I computed the formation energy, density of states near the Fermi level and density of 18 crystals of three elements at the SCAN+rVV10 level with VASP, and the table below summarizes the values.

| crystal | structure | formation energy (eV/atom) | DOS within 0.2 eV of the Fermi level (states/eV per atom) | density (g/cm³) |
|---|---|---|---|---|
| Ti2TaW5 | I4/mmm | -0.0309 | 1.010 | 15.790 |
| Ti5NbC3 | P31m | -0.7182 | 0.797 | 5.146 |
| Hf5NbC3 | P31m | -0.7077 | 0.749 | 12.083 |
| FeCo2Ni | P2/m | -0.0763 | 0.671 | 8.955 |
| SmB5C | P4mm | -0.3366 | 0.591 | 5.385 |
| TiTa2N | P4/nmm | -0.9207 | 0.569 | 12.705 |
| TiIrSi | P-62m | -1.1121 | 0.560 | 10.521 |
| TaNb2W5 | I4/mmm | -0.0800 | 0.427 | 16.438 |
| AlPbP | P3m1 | -0.2567 | 0.422 | 5.785 |
| NbV5C3 | P31m | -0.5472 | 0.421 | 6.297 |
| TiBiO3 | R-3c | -2.2380 | 0.388 | 8.437 |
| GaAu5P | P4/mmm | 0.0760 | 0.327 | 15.013 |
| NbAl5Ni2 | I4/mmm | -0.6123 | 0.265 | 5.262 |
| Ti2WSi6 | C222 | -0.4678 | 0.258 | 6.080 |
| Ta5NbC3 | P31m | -0.6269 | 0.238 | 14.004 |
| Mg2ZnTe3 | P-3m1 | -0.6227 | 0.158 | 5.483 |
| CdPbSe2 | P4/mmm | -0.5157 | 0.137 | 7.669 |
| CdGeSe2 | P4/mmm | -0.3838 | 0.082 | 6.397 |

In this table I see no clear relation between the formation energy and the density. In this set, the formation energy is highest for GaAu5P and lowest for TiBiO3.